Computed mean nearest-neighbour distance and surface energy across films with (11-20) faces that contain oxygen

Calculated mean nearest-neighbour distance and surface energy are given for 9 films with (11-20) faces that contain oxygen, using MACE-MPA-0 as implemented in MACE 0.3.16.

<table>
<tr><th>crystal</th><th>crystal structure</th><th>film</th><th>mean nearest-neighbour distance (Å)</th><th>surface energy (J/m²)</th></tr>
<tr><td>MgScGaO4(11-20)</td><td>R3m</td><td>6.6 Å</td><td>1.943</td><td>1.073</td></tr>
<tr><td>Li2NbBiO6(11-20)</td><td>R-3</td><td>10.5 Å</td><td>1.977</td><td>0.665</td></tr>
<tr><td>LiAlO2(11-20)</td><td>R-3m</td><td>12.7 Å</td><td>1.920</td><td>1.897</td></tr>
<tr><td>LaCuO3(11-20)</td><td>R-3c</td><td>11.0 Å</td><td>2.000</td><td>0.838</td></tr>
<tr><td>LuYO3(11-20)</td><td>P3m1</td><td>7.3 Å</td><td>2.148</td><td>1.364</td></tr>
<tr><td>InAgGe2O6(11-20)</td><td>R-3</td><td>5.2 Å</td><td>1.880</td><td>0.383</td></tr>
<tr><td>SrCeO3(11-20)</td><td>P3m1</td><td>7.7 Å</td><td>2.214</td><td>0.759</td></tr>
<tr><td>LiO(11-20)</td><td>P6_3/mmc</td><td>6.3 Å</td><td>1.764</td><td>0.822</td></tr>
<tr><td>CoPtO2(11-20)</td><td>R-3m</td><td>5.7 Å</td><td>1.929</td><td>0.975</td></tr>
</table>

Across the set, mean nearest-neighbour distance spans 1.764 Å (LiO(11-20)) to 2.214 Å (SrCeO3(11-20)). In this set, surface energy and mean nearest-neighbour distance appear unrelated.